Films with (11-20) faces compared by work function, surface energy and band gap

The following table brings together 9 films with (11-20) faces, with work function, surface energy and band gap for each, as calculated with PBEsol in the program Quantum ESPRESSO.

```
crystal         crystal structure    film  work function (eV)  surface energy (J/m²)  band gap (eV)
SrIn2P2(11-20)           P6_3/mmc   6.1 Å                4.01                  0.884            0.0
CoAg(11-20)                  R-3m   4.0 Å                4.47                  1.511            0.0
ZrN(11-20)              NiAs type  11.1 Å                3.74                  2.776            0.0
CrTe(11-20)             NiAs type   4.0 Å                4.23                  0.478            0.0
MoB2(11-20)                  R-3m   4.5 Å                4.97                  3.337            0.0
TiAlN2(11-20)                R-3m   8.7 Å                3.91                  3.106            0.0
YSc(11-20)                WC type   3.4 Å                2.84                  1.266            0.0
Ag(11-20)                    R-3m   7.1 Å                4.34                  1.178            0.0
WSiC2(11-20)               P6_3mc   6.2 Å                4.84                  2.215            0.0
```

No consistent relation between the work function and the surface energy emerges from these values. The surface energy spans a range from 0.478 J/m² for CrTe(11-20) up to 3.337 J/m² for MoB2(11-20).